This table gives the energy above the bulk, density of states near the Fermi level and band gap of 11 sheets that contain iodine. All values were calculated with PBE+D3(BJ) using GPAW.

| crystal | form | energy above the bulk (J/m²) | DOS within 0.2 eV of the Fermi level (states/eV per atom) | band gap (eV) |
|---|---|---|---|---|
| Hf2As2IBr | 2 layers | 0.34 | 0.1 | 0.00 |
| Sc2Bi2As3I3 | single layer | 0.44 | 0.1 | 0.00 |
| LaYC2I2 | 2 layers | 0.26 | 0.3 | 0.00 |
| AlCuAsI | 2 layers | 0.54 | 0.4 | 0.00 |
| MoAsI | 5 layers | 1.17 | 0.4 | 0.00 |
| LaI2 | single layer | 0.34 | 0.4 | 0.00 |
| MoPI | 3 layers | 1.29 | 0.4 | 0.00 |
| PtPI | 2 layers | 0.81 | 0.4 | 0.00 |
| W4As3Te2I3 | single layer | 0.60 | 0.5 | 0.00 |
| Ni3CuI8 | 2 layers | 0.32 | 0.5 | 0.00 |
| CaNiPI | 3 layers | 0.40 | 0.8 | 0.00 |

The density of states near the Fermi level and the energy above the bulk do not appear to be related in any clear way here. The lowest energy above the bulk in this set is that of LaYC2I2 (0.26 J/m²), and the highest is that of MoPI (1.29 J/m²).